**Band gap and layer spacing of sheets that contain chlorine**

For 10 sheets that contain chlorine, band gap and layer spacing were calculated with r2SCAN+D3(BJ) in the unnamed code, and the table gives the results.

```
crystal	form	band gap (eV)	layer spacing (Å)
CuCl2	3 layers	0.730	5.7529
Cu2WP2Cl2	4 layers	0.000	5.1892
CdCl2	2 layers	4.485	5.8747
CaCl2O4	2 layers	3.114	6.1306
GaTeCl	3 layers	2.594	7.2192
ZrTiP2Cl2	2 layers	1.385	6.0091
AlCl3	3 layers	5.982	5.8605
YZrCl2	2 layers	0.000	9.1240
Sn2AsPCl2	2 layers	0.695	6.5378
NaNbCl6	2 layers	2.593	9.4458
```

NaNbCl6 has the largest layer spacing in the table, 9.4458 Å. The smallest belongs to Cu2WP2Cl2, with 5.1892 Å. No clear link between layer spacing and band gap appears here.